For 18 crystals of two elements, the density and Fermi velocity were calculated with revPBE in SIESTA and collected in the table below.

| crystal | density (g/cm³) | mean Fermi velocity (×10⁵ m/s) |
|---|---|---|
| PdPt (I4_1/amd) | 16.05 | 2.54 |
| PdPt (P4/mmm) | 16.03 | 3.12 |
| Ba2N (R-3m) | 4.58 | 3.21 |
| TaGe (zinc blende) | 8.27 | 3.62 |
| NiH (rock salt) | 7.49 | 3.82 |
| MoSi2 (fluorite) | 4.96 | 3.99 |
| NbN (NiAs type) | 8.16 | 4.37 |
| RuSi2 (fluorite) | 5.56 | 4.76 |
| Nb3W (P4/mmm) | 10.79 | 5.32 |
| IrRu (P4/mmm) | 17.10 | 6.58 |
| TaC (zinc blende) | 11.27 | 6.89 |
| NbW (Cmmm) | 13.37 | 6.89 |
| WMo2 (Fmmm) | 12.90 | 7.02 |
| CoSi2 (fluorite) | 4.88 | 7.30 |
| NbMo (Cmmm) | 9.20 | 7.31 |
| NbN (rock salt) | 8.10 | 8.04 |
| CdPd (WC type) | 9.89 | 8.13 |
| CdAg (WC type) | 9.09 | 12.61 |

No clear relation between the density and the Fermi velocity appeared in this table. NbMo and CdAg had nearly the same density, 9.20 g/cm³ and 9.09 g/cm³, but clearly different values of Fermi velocity, 7.31 ×10⁵ m/s and 12.61 ×10⁵ m/s.